The following table summarizes calculated elastic constant C11 and longitudinal speed of sound for 7 crystals that contain oxygen. The calculations employed PET-OMat-S as implemented in UPET.

| crystal | structure | C11 (GPa) | longitudinal speed of sound (km/s) |
|---|---|---|---|
| LaSc2FeO6 | R3 | 256.3 | 6.72 |
| Ga2FeO4 | spinel | 206.4 | 6.70 |
| CaTa2O6 | P4_2/mnm | 233.1 | 6.22 |
| NbRuMo2O10 | P4mm | 214.4 | 6.22 |
| PbAs2O6 | P-31m | 252.5 | 5.46 |
| BeCd3O4 | I-42m | 141.2 | 5.01 |
| KV2SbO8 | R-3 | 59.3 | 3.99 |

The highest elastic constant C11 in the table, 256.3 GPa, belongs to LaSc2FeO6, and the lowest, 59.3 GPa, to KV2SbO8. With some exceptions, the crystals with a higher elastic constant C11 also show a higher longitudinal speed of sound. A counterexample is given by PbAs2O6 and Ga2FeO4. With an elastic constant C11 of 252.5 GPa, PbAs2O6 exceeds Ga2FeO4 (206.4 GPa) in this respect, but its longitudinal speed of sound, 5.46 km/s, is lower than the 6.70 km/s found for Ga2FeO4.

Whether all of these crystals can actually be made is not determined by calculations of this type, and some exist only in theory.